### Minimum direct gaps of crystals that contain gallium: calculated values

Please find below the minimum direct gaps of 14 crystals that contain gallium, which I calculated with r2SCAN in VASP. The structures were not relaxed in these calculations but had been relaxed with r2SCAN+D3(BJ) before. The mean atomic mass in the table is not a result of the calculations. It follows directly from the formula.

| crystal | structure | minimum direct gap (eV) | mean atomic mass (u) |
|---|---|---|---|
| GaSb3Te2Se4 | Cm | 0.58 | 100.61 |
| GaN5O14 | I-4 | 2.06 | 18.19 |
| Ga2SeS | R3m | 1.75 | 62.62 |
| Ga4In4Se7S | P3m1 | 0.89 | 82.69 |
| GaCuBr4 | P2/m | 0.62 | 75.48 |
| GaIn2Se3 | P1 | 0.99 | 89.38 |
| Ga2SeS | Imm2 | 1.76 | 62.62 |
| GaCuCl4 | P2/m | 1.04 | 45.84 |
| Ga4TeSe3 | Cm | 1.13 | 80.43 |
| GaB3N4 | C2/m | 2.26 | 19.77 |
| GaIn3Te2S2 | P3m1 | 0.88 | 91.69 |
| GaBi5Te5Se4 | P3m1 | 0.71 | 137.90 |
| Ga4Tl4Se7S | P3m1 | 0.36 | 105.08 |
| GaInSeS | P6_3mc | 1.33 | 73.89 |

Crystals with a larger minimum direct gap tend, on the whole, to have a lower mean atomic mass. For GaIn2Se3 and GaCuBr4 the tendency is reversed. The minimum direct gap is 0.99 eV for GaIn2Se3 and 0.62 eV for GaCuBr4, while the mean atomic mass is 89.38 u and 75.48 u, so that the mean atomic mass of GaIn2Se3 is higher despite its larger minimum direct gap. Of the crystals in the table, GaB3N4 has the largest minimum direct gap, at 2.26 eV, and Ga4Tl4Se7S has the smallest minimum direct gap, at 0.36 eV.